Table of gap between filled and empty levels and maximum shift of a host atom for point defects in crystals that contain nitrogen

Below you find the gap between filled and empty levels and maximum shift of a host atom of 6 point defects in crystals that contain nitrogen. None of these values were measured. They were calculated with PBE in GPAW 26.7.0.

<table>
<tr><th>crystal</th><th>crystal structure</th><th>defect</th><th>gap between filled and empty levels (eV)</th><th>max. shift of a host atom (Å)</th></tr>
<tr><td>AlB5N6</td><td>P31m</td><td>B vacancy (site 2 of 2), cell of 35 atoms</td><td>0.29</td><td>0.18</td></tr>
<tr><td>ScAlN2</td><td>P-4m2</td><td>Sc vacancy, cell of 31 atoms</td><td>0.45</td><td>0.24</td></tr>
<tr><td>Si3N4</td><td>Fd-3m</td><td>Si vacancy (4-fold site), cell of 27 atoms</td><td>0.60</td><td>0.32</td></tr>
<tr><td>B2PN</td><td>P3m1</td><td>P-on-B antisite (4-fold site), cell of 36 atoms</td><td>0.00</td><td>0.22</td></tr>
<tr><td>AlN</td><td>I4/mmm</td><td>O interstitial, −2% biaxial strain in the (001) plane, cell of 33 atoms</td><td>4.44</td><td>0.62</td></tr>
<tr><td>Si2GeN4</td><td>Pm</td><td>Ge vacancy (site 2 of 2), cell of 27 atoms</td><td>0.00</td><td>0.09</td></tr>
</table>

Now compare the gap between filled and empty levels with the maximum shift of a host atom. Crystals with a larger gap between filled and empty levels mostly have a larger maximum shift of a host atom as well. This is a tendency, not a strict rule. Take the B vacancy in AlB5N6 and the P-on-B antisite in B2PN as a counterexample. Their gap between filled and empty levels values are 0.29 eV and 0.00 eV. Their maximum shift of a host atom values are 0.18 Å and 0.22 Å. So the B vacancy in AlB5N6 has the larger gap between filled and empty levels, but its maximum shift of a host atom is smaller.